### Calculated values: density and volume per atom of crystals of space group P6_3/mmc

For 9 crystals of space group P6_3/mmc, the table gives the density and volume per atom as calculated with PET-OMAD-S in UPET. Mean atomic masses are obtained from the formulas alone and are not results of the calculations.

```
crystal  density (g/cm³)  volume per atom (Å³)  mean atomic mass (u)
TaGe               9.874                21.322                   127
TiCoSn             8.296                15.046                    75
BaAuP              8.120                24.897                   122
Cu3P               7.513                12.245                    55
TiMn2              7.176                12.168                    53
MnBe2              4.943                 8.171                    24
Ti4AlC3            4.473                11.809                    32
Ti2AlC             4.110                13.608                    34
LiAlO2             2.799                 9.778                    16
```

The volume per atom is largest for BaAuP (24.897 Å³) and smallest for MnBe2 (8.171 Å³). A larger volume per atom mostly goes with a higher mean atomic mass. BaAuP runs against this tendency: its volume per atom is larger than that of TaGe (24.897 Å³ vs. 21.322 Å³), but its mean atomic mass is lower (122 u vs. 127 u).